Volume per atom and density of crystals of three elements

Using MACE 0.3.16 with MACE-MPA-0, the volume per atom and density were calculated for 10 crystals of three elements. The table shows the results.

```json
[
  {"crystal": "Sc5Al3N8 (Pm)", "volume per atom (Å³)": 10.414, "density (g/cm³)": 4.164},
  {"crystal": "CoNi2Cu (R3m)", "volume per atom (Å³)": 11.159, "density (g/cm³)": 8.923},
  {"crystal": "Hf3SnO8 (Amm2)", "volume per atom (Å³)": 11.405, "density (g/cm³)": 9.491},
  {"crystal": "ZrSn3O8 (I-42m)", "volume per atom (Å³)": 11.907, "density (g/cm³)": 6.687},
  {"crystal": "GePbO4 (I4_1md)", "volume per atom (Å³)": 12.261, "density (g/cm³)": 7.761},
  {"crystal": "SrZr3O6 (R32)", "volume per atom (Å³)": 13.576, "density (g/cm³)": 5.593},
  {"crystal": "NdCuO2 (R-3m)", "volume per atom (Å³)": 17.550, "density (g/cm³)": 5.672},
  {"crystal": "ZrNb3O8 (Pmm2)", "volume per atom (Å³)": 18.611, "density (g/cm³)": 3.702},
  {"crystal": "In3Ru2Pb (Pmmm)", "volume per atom (Å³)": 22.337, "density (g/cm³)": 9.340},
  {"crystal": "Ga4SbAs3 (Cm)", "volume per atom (Å³)": 25.247, "density (g/cm³)": 5.142}
]
```

Of all the crystals listed, Hf3SnO8 has the highest density (9.491 g/cm³) and ZrNb3O8 the lowest (3.702 g/cm³). For these crystals, the density does not follow the volume per atom in any clear way. Recall that the density of a crystal equals its mean atomic mass over its volume per atom. In units of u and Å³, a factor of 1.6605 converts the result to g/cm³. For the 3 crystals that contain zirconium, the density averages 5.327 g/cm³. The other crystals average 7.213 g/cm³.